Calculated distance to the site's neighbours, maximum gap near the Fermi level and change in volume per atom of point defects in crystals that contain tin

The table lists the distance to the site's neighbours, maximum gap near the Fermi level and change in volume per atom of 14 point defects in crystals that contain tin. All values were calculated with PBE+D3(BJ) in the unnamed code.

```
crystal       crystal structure                                                                defect  mean distance to neighbours (Å)  max. gap near the Fermi level (eV)  change in volume (%)
Sn3Se2S4                  P-3m1                                            Br-doped, cell of 36 atoms                           2.8823                               0.722                   0.3
CdSn2O3                    C2/m                                             F-doped, cell of 36 atoms                           2.4703                               1.101                   1.3
MgSnO2                       Cm                                             N-doped, cell of 32 atoms                           2.1796                               1.328                  −1.0
SnO                      Pmn2_1                                             F-doped, cell of 32 atoms                           2.3701                               1.167                  −0.2
ZnSn3O4                    I4mm                                            Al-doped, cell of 32 atoms                           1.8243                               1.173                  −1.9
SnS2                  CdI2 type                                            Ga-doped, cell of 27 atoms                           2.5016                               1.024                  −3.9
TiSnSe2S2                  P3m1                                            Sb-doped, cell of 24 atoms                           2.6531                               0.262                   3.4
HfSnS4                    P-3m1                                                                25% Al                           2.4530                               0.674                  −2.9
Sn4Se3S5                     Cm                                            Cl-doped, cell of 24 atoms                           2.7816                               0.622                   0.8
Hf2Sn2Se3S5                  Cm                                            As-doped, cell of 24 atoms                           2.6685                               0.202                  −1.6
GeSnSe2S2                    Pm                                            Bi-doped, cell of 24 atoms                           2.7928                               0.402                   2.6
Zr2TiSnN4Cl4               Fmm2                                            Sb-doped, cell of 36 atoms                           2.1222                               0.885                   0.6
PtSnS4                    P-3m1                      11.1% In, +2% biaxial strain in the (0001) plane                           2.6190                               0.359                  −0.2
SnSeS                      P3m1  Cl-doped, −1.2% biaxial strain in the (0001) plane, cell of 27 atoms                           2.7753                               0.745                   1.0
```

The maximum gap near the Fermi level and the distance to the site's neighbours mostly move in opposite ways. A crystal with a larger maximum gap near the Fermi level usually has a smaller distance to the site's neighbours. Compare Br-doped Sn3Se2S4 and Sb-doped TiSnSe2S2. The maximum gap near the Fermi level is larger for Br-doped Sn3Se2S4, 0.722 eV against 0.262 eV. Still, the distance to the site's neighbours of Br-doped Sn3Se2S4 is larger, 2.8823 Å against 2.6531 Å.